Computed formation energy, lattice parameter a and Fermi velocity for crystals of the Cu3Au type

We calculated the formation energy, lattice parameter a and Fermi velocity of 10 crystals of the Cu3Au type with SCAN, using VASP, and collected the results in the table.

```
crystal	formation energy (eV/atom)	a (Å)	mean Fermi velocity (×10⁵ m/s)
Ni3Ge	-0.2920	3.516	1.69
Cs3Sr	0.1370	7.234	3.35
Pt3Sn	-0.3831	3.982	3.39
HfRh3	-0.8267	3.885	4.75
Rb3Sr	0.1276	6.864	5.06
ZrIr3	-0.8580	3.912	5.44
NbRh3	-0.5699	3.857	5.67
K3Sr	0.1135	6.531	5.68
NbIr3	-0.7605	3.854	6.75
GaAu3	-0.0284	4.056	9.87
```

The lattice parameter a ranges from 3.516 Å for Ni3Ge up to 7.234 Å for Cs3Sr. As a rule, the higher the formation energy, the larger the lattice parameter a, though not without exceptions. Not every pair follows this. For Ni3Ge and ZrIr3 the formation energy is -0.2920 eV/atom and -0.8580 eV/atom, and the lattice parameter a is 3.516 Å and 3.912 Å, so Ni3Ge has the higher formation energy but the smaller lattice parameter a. A series in which one element moves down its group shows the lattice parameter a increasing at every step: K3Sr 6.531 Å, Rb3Sr 6.864 Å, Cs3Sr 7.234 Å.